We consider 14 films with (11-20) faces that contain phosphorus. For each of them, band gap, ionisation energy and electron affinity were calculated with HSE06@PBE, using GPAW 26.7.0. All crystal structures had been optimized with PBEsol before the calculations.

```
crystal           crystal structure                   film  band gap (eV)  ionisation energy (eV)  electron affinity (eV)
K4ZnP2(11-20)                  R-3m                  5.6 Å           1.11                   2.471                    1.36
B2PN(11-20)                       –  7 Å, P at the surface           0.98                   5.413                    4.43
AlGaPN(11-20)                     –  8 Å, N at the surface           1.00                   5.543                    4.55
GaInP2(11-20)                   R3m                  6.0 Å           1.09                   5.679                    4.59
Ga2InP3(11-20)                 P3m1                  7.9 Å           1.94                   5.753                    3.82
GaBP2(11-20)                   P3m1                  5.2 Å           0.72                   5.763                    5.04
AlIn2P3(11-20)                 P3m1                  6.1 Å           1.27                   5.830                    4.56
Ga2AsP(11-20)                  P3m1                  5.9 Å           1.52                   5.836                    4.31
Al2AsP(11-20)                  P3m1                 11.8 Å           2.29                   5.913                    3.62
AlGa2P3(11-20)                 P3m1                  7.7 Å           1.93                   5.937                    4.00
Al2GaP3(11-20)                 P3m1                  9.7 Å           1.67                   6.071                    4.40
GaAlP2(11-20)                  P3m1                  9.6 Å           2.35                   6.087                    3.73
Al2GaAsP2(11-20)               P3m1                  3.9 Å           2.73                   6.188                    3.46
AlP(11-20)                 wurtzite                  5.8 Å           2.03                   6.254                    4.23
```

Look at the column for the band gap. Its largest entry, 2.73 eV, is that of Al2GaAsP2(11-20). Its smallest entry, 0.72 eV, is that of GaBP2(11-20). Next we compare the band gap with the ionisation energy. Crystals with a larger band gap mostly have a higher ionisation energy as well.

An exception to the trend: K4ZnP2(11-20) has a larger band gap than GaBP2(11-20) (1.11 eV against 0.72 eV), but a lower ionisation energy (2.471 eV against 5.763 eV). Likewise, Ga2InP3(11-20) does not follow the tendency when set beside Ga2AsP(11-20). Its band gap of 1.94 eV is larger than the 1.52 eV of Ga2AsP(11-20). Its ionisation energy of 5.753 eV is nevertheless lower than the 5.836 eV of Ga2AsP(11-20). Compare K4ZnP2(11-20) and GaInP2(11-20). Their band gaps are nearly equal, 1.11 eV and 1.09 eV. Their ionisation energies differ clearly, 2.471 eV against 5.679 eV.